Here we compare distance to the site's neighbours and maximum gap near the Fermi level for 13 point defects in crystals that contain germanium. The values come from calculations with rev-vdW-DF2, run in VASP.

```
crystal	crystal structure	defect	mean distance to neighbours (Å)	max. gap near the Fermi level (eV)
Ge3F8	P2_1/c	8.33% P	1.6379	2.15
GeSnO2	P4/nmm	N-doped, cell of 32 atoms	2.1648	0.73
Sc2Ge2Te5	P-3m1	S-doped, cell of 36 atoms	2.8081	0.70
Ge2SeS	Pmn2_1	25% Br, +2.4% biaxial strain in the (010) plane	2.9436	0.60
Ge2Bi2Te5	P-3m1	P-doped, cell of 36 atoms	2.8596	0.59
Sc2GeSb2Se7	P-3m1	4.76% I	3.2145	0.57
Ge4Se3S	Pm	6.25% Sb	2.6751	0.48
GeSb2Te2Se2	R3m	S-doped, cell of 28 atoms	2.9605	0.42
GeBi2Sb2Te7	P3m1	16.7% Zr	2.9506	0.34
GeBi2Te4	R3m	Sb-doped, cell of 28 atoms	3.1134	0.30
GeS	Pnma	12.5% In	2.6956	0.29
GeSb2S4	R3m	Ti-doped, cell of 28 atoms	2.5020	0.27
Ge2Sb2Te5	P-3m1	As-doped, cell of 36 atoms	2.7742	0.26
```

In this table, distance to the site's neighbours and maximum gap near the Fermi level show no clear relation. Ge3F8 with 8.33% P has the largest maximum gap near the Fermi level in the table, at 2.15 eV. As-doped Ge2Sb2Te5 has the smallest maximum gap near the Fermi level, at 0.26 eV.